What follows is a table of 10 crystals that contain oxygen. The volume per atom and density in it were calculated at the BLYP level with VASP 6.6.1. Unlike the other columns, the mean atomic mass is simply worked out from the formula. One thing to watch: BLYP tends to give slightly larger volumes than measured, and therefore slightly lower densities.

\begin{tabular}{lrrrr}
\hline
crystal & structure & mean atomic mass (u) & volume per atom (Å³) & density (g/cm³) \\
\hline
CuO & I4/mmm & 39.77 & 10.0 & 6.61 \\
Cu3O2 & I4/mmm & 44.53 & 13.0 & 5.71 \\
ZrO2 & P4\_2/nmc & 41.07 & 12.0 & 5.69 \\
Cu2O & Pn-3m & 47.70 & 14.0 & 5.67 \\
BaTiO3 & P1 & 46.64 & 14.2 & 5.45 \\
BaTiO3 & Amm2 & 46.64 & 14.3 & 5.42 \\
BaTiO3 & P4mm & 46.64 & 14.3 & 5.40 \\
PbHNO4 & P1 & 40.89 & 15.0 & 4.53 \\
PbHNO4 & P2\_1/m & 40.89 & 15.6 & 4.35 \\
TiO & P4/mmm & 31.93 & 17.5 & 3.03 \\
\hline
\end{tabular}

The volume per atom ranges from 10.0 Å³ for CuO up to 17.5 Å³ for TiO. There is a general tendency for the volume per atom to be smaller when the density is higher, but it is a tendency, not a strict rule. For Cu3O2 and ZrO2, the density is 5.71 g/cm³ and 5.69 g/cm³, and the volume per atom is 13.0 Å³ and 12.0 Å³. Here the crystal with the higher density has the larger volume per atom, against the tendency. Among the 3 crystals that contain copper, the mean volume per atom is 12.3 Å³. The remaining crystals give 14.7 Å³.